We calculated the surface energy and electron affinity for 18 films with (110) faces and collected the results in the table below. The method was PBEsol, and the program was VASP.

```
crystal	crystal structure	film	surface energy (J/m²)	electron affinity (eV)
Cs2PtF6(110)	Fm-3m	12.7 Å	0.14	4.0
CsCl(110)	rock salt	4.9 Å	0.17	1.2
Pb3TeSeS(110)	I4mm	9.3 Å	0.24	3.8
HgS(110)	zinc blende	6.3 Å	0.27	4.7
GaAgTe2(110)	I-42d	4.4 Å	0.28	3.8
CaBrCl(110)	P2/m	3.5 Å	0.32	2.3
CdSe(110)	zinc blende	12.9 Å	0.34	4.6
SrF2(110)	fluorite	14.3 Å	0.58	0.9
PtSnS4(110)	Imma	10.2 Å	0.60	5.2
LaVO4(110)	I4_1/amd	5.3 Å	0.65	3.9
Ta2O5(110)	Cmmm	7.4 Å	0.67	4.0
Ca2Ge3O8(110)	C2/m	5.1 Å	0.87	4.0
LuAuSn(110)	half-Heusler	4.6 Å	1.27	3.6
Ba2YTaO6(110)	Fm-3m	6.0 Å	1.33	2.8
IrSnO4(110)	I4_1md	9.3 Å	1.57	6.2
Sc4AlN5(110)	I4/m	9.8 Å	2.16	2.9
Sc4GaN5(110)	C2/m	8.9 Å	2.69	2.7
BC2N(110)	P222_1	12.8 Å	3.41	5.3
```

The surface energy was highest for BC2N(110) at 3.41 J/m² and lowest for Cs2PtF6(110) at 0.14 J/m². In this set of crystals, the electron affinity told us little about the surface energy. We saw no clear pattern between them. The 3 crystals that contain nitrogen had a mean surface energy of 2.75 J/m². For the other crystals the mean was 0.62 J/m². With an electron affinity of 5.2 eV, PtSnS4(110) was almost level with BC2N(110) at 5.3 eV. The surface energy, however, was 0.60 J/m² for PtSnS4(110) and 3.41 J/m² for BC2N(110).